**Substitution energy, distance to the site's neighbours and change in volume per atom of oxygen-doped crystals**

This page lists the substitution energy, distance to the site's neighbours and change in volume per atom of 6 oxygen-doped crystals. I calculated all values with SevenNet-l3i5+D3(BJ) in SevenNet 0.13.0.

| crystal | crystal structure | defect | substitution energy (eV) | mean distance to neighbours (Å) | change in volume (%) |
|---|---|---|---|---|---|
| Y2Sc3N5 | C2/m | O-doped, cell of 30 atoms | -3.196 | 2.364 | -0.070 |
| Ga4As2PN | I-4 | O-doped, cell of 32 atoms | -1.799 | 2.044 | 0.575 |
| Ge5SnN8 | R-3m | O-doped, cell of 28 atoms | -1.664 | 2.112 | 2.091 |
| ZnGeN2 | P3m1 | O-doped, cell of 36 atoms | -2.950 | 2.025 | 0.695 |
| Si3Ge3N8 | R3 | O-doped, cell of 28 atoms | -0.483 | 1.896 | 1.078 |
| Ge3N4 | P31c | O-doped, cell of 28 atoms | -1.333 | 1.940 | 1.569 |

Substitution energy ranges from -3.196 eV for O-doped Y2Sc3N5 up to -0.483 eV for O-doped Si3Ge3N8. Where the distance to the site's neighbours is larger, the substitution energy is usually lower. One case against the trend: for O-doped Ge5SnN8 the distance to the site's neighbours is 2.112 Å and the substitution energy is -1.664 eV, for O-doped ZnGeN2 the distance to the site's neighbours is 2.025 Å and the substitution energy is -2.950 eV. The larger distance to the site's neighbours here comes with the higher substitution energy. All defects here are neutral. Their energies refer to exchanging atoms with the pure elements.